The following 8 crystals of space group I-42d were calculated with PW91. The program was GPAW 26.7.0. The table shows their band gaps. Before these calculations, all structures were relaxed with PBE. Unlike the other columns, the mean atomic mass requires no calculation. The formula determines it. Band gaps calculated with PW91 are usually smaller than measured ones.

| crystal | mean atomic mass (u) | band gap (eV) |
|---|---|---|
| ZnSiP2 | 38.85 | 1.37 |
| GaCuSe2 | 72.80 | 0.00 |
| AlAgSe2 | 73.20 | 1.07 |
| MgSiN2 | 20.10 | 3.51 |
| AlCuSe2 | 62.12 | 0.84 |
| TlCuSe2 | 106.47 | 0.00 |
| AlAgTe2 | 97.51 | 1.01 |
| InCuSe2 | 84.08 | 0.00 |

Crystals with a higher mean atomic mass tend to have a smaller band gap. The rule is not strict. AlAgTe2 is an exception. Its mean atomic mass is higher than that of GaCuSe2 (97.51 u against 72.80 u). Yet its band gap, 1.01 eV, is larger than that of GaCuSe2, 0.00 eV.

Another exception appears when AlAgSe2 is compared with AlCuSe2. AlAgSe2 has a higher mean atomic mass (73.20 u against 62.12 u). Its band gap is still larger (1.07 eV against 0.84 eV). Consider the 5 crystals that contain selenium. Their mean band gap is 0.38 eV. The remaining crystals average 1.96 eV.